The entries of the following table give the lattice parameter c, volume per atom and c-axis phonon-limited resistivity at 300 K of 7 crystals of space group P-31m that contain carbon, as computed with r2SCAN in the unnamed code.

| crystal | c (Å) | volume per atom (Å³) | c-axis phonon-limited resistivity at 300 K (μΩ cm) |
|---|---|---|---|
| Mo2C | 4.7506 | 12.4 | 50.0 |
| W2C | 4.7471 | 12.5 | 45.9 |
| Nb2C | 4.9478 | 14.0 | 30.3 |
| V6CN2 | 4.5085 | 10.5 | 25.4 |
| Ta2C | 4.9061 | 13.8 | 23.8 |
| Nb6CN2 | 4.9754 | 13.7 | 22.7 |
| Ta6CN2 | 4.9247 | 13.4 | 19.5 |

The lattice parameter c and the volume per atom broadly rise together. Where the lattice parameter c is larger, the volume per atom is usually larger too. A counterexample is provided by Mo2C, whose lattice parameter c of 4.7506 Å is larger than the 4.7471 Å of W2C, while its volume per atom of 12.4 Å³ is smaller than that of W2C, which is 12.5 Å³. For V6CN2 10.5 Å³, Nb6CN2 13.7 Å³, Ta6CN2 13.4 Å³, the steps down the group of the varying element do not shift the volume per atom in a single direction.